## Table of outward shift of the neighbours, gap between filled and empty levels and maximum shift of a host atom for point defects in crystals that contain oxygen

For 10 point defects in crystals that contain oxygen, we calculated the outward shift of the neighbours, gap between filled and empty levels and maximum shift of a host atom with PBE in VASP, and the results are gathered in the table below.

| crystal | crystal structure | defect | mean outward shift of neighbours (Å) | gap between filled and empty levels (eV) | max. shift of a host atom (Å) |
|---|---|---|---|---|---|
| MgSiO3 | R32 | Mg-on-Si antisite, cell of 40 atoms | 0.184 | 0.00 | 0.23 |
| Cu5Ag3O4 | P2/m | Cu vacancy (8-fold site), cell of 23 atoms | 0.011 | 0.00 | 0.09 |
| Be4TeO7 | F-43m | Be vacancy, cell of 47 atoms | 0.095 | 0.00 | 0.16 |
| CdSnO3 | C2/m | Sn vacancy, cell of 29 atoms | 0.211 | 0.00 | 0.66 |
| Ca2PbO4 | Pbam | Ca vacancy, cell of 27 atoms | 0.192 | 0.00 | 0.31 |
| Cs3ScV2O8 | P-3m1 | O vacancy (4-fold site), cell of 27 atoms | 0.326 | 0.34 | 0.62 |
| MgGa4CdO8 | F-43m | O vacancy (next to 1 Cd and 3 Ga), cell of 27 atoms | -0.124 | 0.91 | 0.60 |
| HfSnO4 | Pmn2_1 | O vacancy (next to 3 Sn), cell of 23 atoms | -0.031 | 0.99 | 0.21 |
| ZrO2 | P2_1/c | O vacancy (4-fold site), cell of 23 atoms | 0.004 | 1.03 | 0.07 |
| AlGaO3 | C2/m | Al-on-Ga antisite, cell of 30 atoms | -0.063 | 3.17 | 0.08 |

Crystals with a larger gap between filled and empty levels mostly have a smaller outward shift of the neighbours, although this is a tendency rather than a strict rule. Not every pair follows this. Although the O vacancy in Cs3ScV2O8 has a larger gap between filled and empty levels than the Mg-on-Si antisite in MgSiO3 (0.34 eV against 0.00 eV), its outward shift of the neighbours is larger (0.326 Å against 0.184 Å).